**Computed density, mean nearest-neighbour distance and minimum direct gap of crystals that contain antimony**

Listed here are 8 crystals that contain antimony together with their density, mean nearest-neighbour distance and minimum direct gap, each obtained from a PBE+D3(BJ) calculation in VASP.

```
crystal             density (g/cm³)  mean nearest-neighbour distance (Å)  minimum direct gap (eV)
InBi2SbTe3Se3 (Cm)             7.08                               2.8609                      0.4
AgSbCl4 (C2/m)                 3.83                               2.6722                      1.6
Al3SbAsP (P3m1)                3.58                               2.4465                      0.7
SbSI (P2_1/m)                  4.91                               2.7227                      1.5
Sb2O3 (Pccn)                   5.94                               2.0268                      1.9
Bi2Sb2Te5S (Pm)                7.08                               2.9523                      0.4
BiSbTeSe2 (R-3m)               7.09                               2.9067                      0.3
Cu2BiSbO4 (P2_1/m)             7.65                               2.0571                      0.6
```

Of the crystals in the table, Sb2O3 has the largest minimum direct gap, at 1.9 eV, and BiSbTeSe2 has the smallest, at 0.3 eV. There is a broad tendency for the mean nearest-neighbour distance to move opposite to the minimum direct gap, so that a larger minimum direct gap mostly comes with a smaller mean nearest-neighbour distance. Not every pair follows it, however. For AgSbCl4 the minimum direct gap is 1.6 eV and for Cu2BiSbO4 it is 0.6 eV, so AgSbCl4 has the larger minimum direct gap, but its mean nearest-neighbour distance of 2.6722 Å is larger than the 2.0571 Å found for Cu2BiSbO4. A mean minimum direct gap of 0.4 eV is found for the 4 crystals that contain bismuth, compared with 1.4 eV for all other entries.